All values in the table were calculated with LDA in GPAW and give the minimum direct gap, formation energy, shear modulus and volume per atom of 6 crystals that contain oxygen.

| crystal | structure | minimum direct gap (eV) | formation energy (eV/atom) | shear modulus (GPa) | volume per atom (Å³) |
|---|---|---|---|---|---|
| SbAsO4 | I4_1/a | 2.326 | -1.47 | 17 | 11.74 |
| TiSiO4 | F-43m | 4.445 | -3.10 | 26 | 20.30 |
| MgO | Pm-3n | 2.873 | -2.82 | 34 | 14.07 |
| CaO | rock salt | 3.859 | -3.32 | 86 | 13.14 |
| Ba2ZrTiO6 | Fm-3m | 2.362 | -3.59 | 113 | 13.18 |
| Ca2NbAlO6 | Fm-3m | 3.099 | -3.36 | 115 | 10.87 |

The crystals with a higher formation energy mostly have a lower shear modulus. MgO runs against this tendency: its formation energy is higher than that of TiSiO4 (-2.82 eV/atom vs. -3.10 eV/atom), but its shear modulus is higher (34 GPa vs. 26 GPa).